This table holds calculated distance to the site's neighbours, substitution energy and density of states near the Fermi level for 16 point defects in crystals that contain niobium. The method was PBE, run in GPAW.

```
crystal     crystal structure                      defect  mean distance to neighbours (Å)  substitution energy (eV)  DOS within 0.4 eV of the Fermi level (states/eV per atom)
NbReSi                  P-62m  Ge-doped, cell of 27 atoms                            2.581                       1.0                                                       0.51
Ta2NbAl9                 Fmmm   W-doped, cell of 36 atoms                            2.822                       0.8                                                       0.20
NbSiAs                 P4/nmm  Ge-doped, cell of 24 atoms                            2.609                       0.5                                                       0.25
Ta2NbGe6                 C222   W-doped, cell of 36 atoms                            2.792                       1.1                                                       0.35
TaNbWP3                  P3m1   V-doped, cell of 24 atoms                            2.475                       0.3                                                       0.36
Nb3W                    Fm-3m  Ta-doped, cell of 32 atoms                            2.867                       0.1                                                       1.09
Ta5NbC6                  P2/m  Hf-doped, cell of 24 atoms                            2.276                      -0.8                                                       0.32
NbC               zinc blende  Al-doped, cell of 32 atoms                            2.054                       0.9                                                       0.49
TaNbAl6                P4/mmm  Hg-doped, cell of 32 atoms                            2.886                       1.5                                                       0.20
TiNbC                    P3m1  Zr-doped, cell of 27 atoms                            2.263                       0.1                                                       0.81
NbCo2             cubic Laves  Zr-doped, cell of 24 atoms                            2.865                      -0.4                                                       1.55
Ti3NbAl2C2               P3m1  Cl-doped, cell of 32 atoms                            2.295                       1.6                                                       0.42
Nb4AsP3                  Pmm2  Te-doped, cell of 32 atoms                            2.704                       1.3                                                       0.29
NbSiC2                 P6_3mc  Sc-doped, cell of 32 atoms                            2.162                      -0.7                                                       0.37
NbH2                 fluorite   C-doped, cell of 24 atoms                            1.994                       1.8                                                       0.42
TaNb2C3                 P-3m1  Pb-doped, cell of 24 atoms                            2.363                       7.7                                                       0.35
```

The largest distance to the site's neighbours belongs to Hg-doped TaNbAl6, with 2.886 Å. The smallest distance to the site's neighbours belongs to C-doped NbH2, with 1.994 Å. Knowing the distance to the site's neighbours of a crystal here does not help to guess its density of states near the Fermi level. Take the averages. The 6 crystals that contain carbon come to 2.236 Å in distance to the site's neighbours, and the rest to 2.659 Å. Ta-doped Nb3W has a distance to the site's neighbours of 2.867 Å, and Hg-doped TaNbAl6 one of 2.886 Å. That is nearly the same. Yet the density of states near the Fermi level is 1.09 states/eV per atom for Ta-doped Nb3W and 0.20 states/eV per atom for Hg-doped TaNbAl6. These are neutral defects. The pure elements serve as the source and sink of atoms for their energies.